Below are 14 crystals that contain aluminium. The band gaps shown for them are PBEsol results from GPAW 26.7.0. The geometries were fixed in advance. They had been relaxed with r2SCAN. The mean atomic mass is given by the composition. The calculations do not produce it.

| crystal | structure | mean atomic mass (u) | band gap (eV) |
|---|---|---|---|
| LiTi2AlO6 | Pmm2 | 23 | 3.00 |
| Al5InN6 | Cm | 28 | 2.61 |
| AlSiP3 | Pnma | 30 | 0.22 |
| GaAlN2 | P-4m2 | 31 | 2.88 |
| NbAlC2 | P-6 | 36 | 0.00 |
| GaAlP2 | P-4m2 | 40 | 1.52 |
| AlCo | P2_13 | 43 | 0.00 |
| AlGa3P4 | P-43m | 45 | 1.55 |
| Al6SbAs3P2 | Cm | 48 | 0.82 |
| Al2Ga2SbAs2P | C2 | 62 | 0.72 |
| AlCu2Ag2 | Immm | 74 | 0.00 |
| Al2In3Sb5 | Imm2 | 101 | 0.21 |
| Al2InBi2As | Cm | 110 | 0.00 |
| TaAlW4Mo2 | P4/mmm | 142 | 0.00 |

Now compare the band gap with the mean atomic mass. Crystals whose band gap is larger mostly have a lower mean atomic mass. This is a tendency, not a strict rule. Compare Al2Ga2SbAs2P with NbAlC2. The band gap is 0.72 eV for Al2Ga2SbAs2P and 0.00 eV for NbAlC2. The mean atomic mass is 62 u for Al2Ga2SbAs2P and 36 u for NbAlC2. So here the trend breaks, since the mean atomic mass of Al2Ga2SbAs2P is higher. PBEsol usually underestimates band gaps compared with measurements.